This table brings together 13 crystals of space group P6_3/mmc and reports their densities of states near the Fermi level, which we compute with LDA in GPAW. The structures we use had previously been relaxed with a different method, PBE. Unlike the other columns, the mean atomic mass needs no calculation, since the formula fixes it.

| crystal | mean atomic mass (u) | DOS within 0.2 eV of the Fermi level (states/eV per atom) |
|---|---|---|
| InAu2 | 169.6 | 0.29 |
| Hf3Sb | 164.3 | 1.21 |
| ScAu3 | 159.0 | 0.52 |
| Rh3W | 123.1 | 0.78 |
| CsCuI3 | 115.4 | 0.91 |
| InAg2 | 110.2 | 0.27 |
| LaCrGe3 | 81.8 | 0.39 |
| InCu2 | 80.6 | 0.21 |
| Pd2Si | 80.3 | 0.47 |
| Mg3Au | 67.5 | 0.28 |
| MnNiGe | 62.1 | 0.72 |
| Co | 58.9 | 0.96 |
| Co2Si | 48.7 | 0.96 |

InCu2 has the lowest density of states near the Fermi level of the set and Hf3Sb the highest, with 0.21 states/eV per atom and 1.21 states/eV per atom. The mean atomic mass varies from crystal to crystal without any evident link to the density of states near the Fermi level.